## Shear modulus, maximum zone-centre phonon frequency without LO shift and minimum optical phonon frequency of crystals of space group I4_1/amd

Table of shear modulus, maximum zone-centre phonon frequency without LO shift and minimum optical phonon frequency for 9 crystals of space group I4_1/amd. The calculations were done in UPET 0.3.1 with PET-MAD-S 1.6.

```json
[
  {"crystal": "La2BiTe", "shear modulus (GPa)": 21.2, "max. phonon at Γ, no LO shift (cm⁻¹)": 116.57, "min. optical phonon at Γ (cm⁻¹)": 26.7},
  {"crystal": "WPbO4", "shear modulus (GPa)": 17.2, "max. phonon at Γ, no LO shift (cm⁻¹)": 929.42, "min. optical phonon at Γ (cm⁻¹)": 27.9},
  {"crystal": "BaLi4P2", "shear modulus (GPa)": 12.3, "max. phonon at Γ, no LO shift (cm⁻¹)": 570.22, "min. optical phonon at Γ (cm⁻¹)": 44.6},
  {"crystal": "TiRu2", "shear modulus (GPa)": 44.0, "max. phonon at Γ, no LO shift (cm⁻¹)": 277.17, "min. optical phonon at Γ (cm⁻¹)": 58.8},
  {"crystal": "NaAuS2", "shear modulus (GPa)": 21.1, "max. phonon at Γ, no LO shift (cm⁻¹)": 323.91, "min. optical phonon at Γ (cm⁻¹)": 76.1},
  {"crystal": "Ge", "shear modulus (GPa)": 35.5, "max. phonon at Γ, no LO shift (cm⁻¹)": 151.33, "min. optical phonon at Γ (cm⁻¹)": 81.8},
  {"crystal": "TiO2", "shear modulus (GPa)": 52.3, "max. phonon at Γ, no LO shift (cm⁻¹)": 603.33, "min. optical phonon at Γ (cm⁻¹)": 118.3},
  {"crystal": "ScInN2", "shear modulus (GPa)": 119.2, "max. phonon at Γ, no LO shift (cm⁻¹)": 506.80, "min. optical phonon at Γ (cm⁻¹)": 149.9},
  {"crystal": "ZrTiC2", "shear modulus (GPa)": 162.6, "max. phonon at Γ, no LO shift (cm⁻¹)": 588.77, "min. optical phonon at Γ (cm⁻¹)": 201.5}
]
```

On the whole, crystals with a higher minimum optical phonon frequency also have a higher shear modulus, though not every pair follows this. Not every pair follows it. For BaLi4P2 the minimum optical phonon frequency is 44.6 cm⁻¹ and for La2BiTe it is 26.7 cm⁻¹, but the shear modulus of BaLi4P2 (12.3 GPa) is lower than that of La2BiTe (21.2 GPa). On average, the shear modulus is 86.3 GPa for the 3 crystals that contain titanium and 37.8 GPa for the others.